We look at 8 sulfur-doped crystals. Their distance to the site's neighbours, gap between filled and empty levels and change in volume per atom were calculated with r2SCAN+D3(BJ). The code was the unnamed code.

| crystal | crystal structure | defect | mean distance to neighbours (Å) | gap between filled and empty levels (eV) | change in volume (%) |
|---|---|---|---|---|---|
| GaAgO2 | Pna2_1 | S-doped, cell of 32 atoms | 2.25 | 0.376 | 2.724 |
| Sb2Te2Se | R-3m | S-doped, cell of 35 atoms | 2.67 | 0.272 | −1.114 |
| BiI | C2/m | S-doped, cell of 24 atoms | 2.60 | 0.000 | −2.674 |
| YSc3AlN5 | R3m | S-doped, cell of 30 atoms | 2.48 | 0.000 | 3.132 |
| In3CuP2Te2 | P-4m2 | S-doped, cell of 32 atoms | 2.64 | 0.000 | 0.979 |
| Al4Bi2O9 | Pbam | S-doped, cell of 30 atoms | 2.30 | 2.848 | 4.033 |
| MgGeO3 | R-3 | S-doped, cell of 40 atoms | 2.24 | 3.896 | 3.832 |
| Sc2GaIn2N5 | Cm | S-doped, cell of 30 atoms | 2.49 | 0.000 | 5.184 |

As a rule, a larger distance to the site's neighbours comes with a smaller gap between filled and empty levels. The rule is not strict. The tendency does not hold for S-doped Sb2Te2Se and S-doped YSc3AlN5. The distance to the site's neighbours is 2.67 Å for S-doped Sb2Te2Se and 2.48 Å for S-doped YSc3AlN5. The gap between filled and empty levels is 0.272 eV for S-doped Sb2Te2Se and 0.000 eV for S-doped YSc3AlN5, so larger for S-doped Sb2Te2Se.

Group the crystals. 3 of them contain oxygen, with a mean gap between filled and empty levels of 2.373 eV. The others give a mean of 0.054 eV. The distance to the site's neighbours of S-doped GaAgO2 is 2.25 Å. For S-doped MgGeO3, it is 2.24 Å, nearly the same. But the gap between filled and empty levels values are 0.376 eV and 3.896 eV.